### Mean nearest-neighbour distance, effective hole mass and band gap for crystals of four elements

The table lists mean nearest-neighbour distance, effective hole mass and band gap for 8 crystals of four elements, calculated with TM in VASP. Mean atomic mass comes from the formula, not from the calculations.

| crystal | structure | mean nearest-neighbour distance (Å) | hole mass (mₑ) | band gap (eV) | mean atomic mass (u) |
|---|---|---|---|---|---|
| Al4SeC2S | I-4 | 2.07 | 0.461 | 1.458 | 30.37 |
| SiGe2SnO8 | Immm | 1.85 | 1.351 | 2.112 | 35.00 |
| SrMnSeO6 | P312 | 1.90 | 2.780 | 1.145 | 35.28 |
| Sr2AgSbO6 | I4/m | 2.12 | 1.045 | 0.757 | 50.09 |
| LaLuNb2S8 | I-4 | 2.39 | 0.933 | 1.066 | 63.01 |
| TiZnGaIr | F-43m | 2.65 | 0.526 | 0.382 | 93.80 |
| SrTiGaIr | F-43m | 2.85 | 0.456 | 0.483 | 99.36 |
| BeCd5Te4Se2 | P3m1 | 2.65 | 0.277 | 0.510 | 103.28 |

As effective hole mass rises, mean nearest-neighbour distance mostly falls. Against this tendency, the effective hole mass of LaLuNb2S8 exceeds that of Al4SeC2S (0.933 mₑ against 0.461 mₑ), while its mean nearest-neighbour distance is larger: 2.39 Å against 2.07 Å. Effective hole mass barely separates Al4SeC2S from SrTiGaIr (0.461 mₑ, 0.456 mₑ). Mean nearest-neighbour distance does: 2.07 Å against 2.85 Å. Mean effective hole mass: 1.725 mₑ for the 3 crystals that contain oxygen, 0.531 mₑ for the rest. Effective hole mass ranges from 0.277 mₑ for BeCd5Te4Se2 to 2.780 mₑ for SrMnSeO6. These calculations do not show whether all of these crystals can be made. Some exist only on paper.